Using Quantum ESPRESSO 7.5 at the PBEsol level, I obtained the mean nearest-neighbour distance, band gap and Poisson's ratio for 10 crystals that contain arsenic, as tabulated below. Note on the mass column: these values follow from the formulas and were not computed.

| crystal | mean nearest-neighbour distance (Å) | band gap (eV) | Poisson's ratio | mean atomic mass (u) |
|---|---|---|---|---|
| AlHgAsSe (R3m) | 2.463 | 0.2 | 0.317 | 95.4 |
| InAs (wurtzite) | 2.634 | 0.0 | 0.301 | 94.9 |
| GaIn3As4 (P-43m) | 2.539 | 0.0 | 0.291 | 89.2 |
| AlIn2As3 (P3m1) | 2.541 | 0.2 | 0.288 | 80.2 |
| GaTlAsP (R3m) | 2.439 | 0.0 | 0.275 | 95.0 |
| GaInAs2 (I-42d) | 2.503 | 0.0 | 0.273 | 83.6 |
| Al2BAsP2 (I-4m2) | 2.229 | 0.6 | 0.268 | 33.6 |
| AlGa2AsP2 (I-4m2) | 2.381 | 1.3 | 0.254 | 50.5 |
| AlGa2AsP2 (Cm) | 2.372 | 1.4 | 0.254 | 50.5 |
| B2BiAs (P-4m2) | 2.169 | 0.2 | 0.179 | 76.4 |

- AlHgAsSe shows the highest Poisson's ratio in the table, 0.317, while B2BiAs shows the lowest, 0.179.
- In general, the mean nearest-neighbour distance is larger where the Poisson's ratio is higher, although the trend is not strict.
- An exception is found for AlHgAsSe and AlIn2As3: the Poisson's ratio of AlHgAsSe is higher (0.317 against 0.288), yet its mean nearest-neighbour distance is smaller (2.463 Å against 2.541 Å).

I stress that calculations of this kind cannot tell whether every crystal here can be synthesised. Some are known only on paper.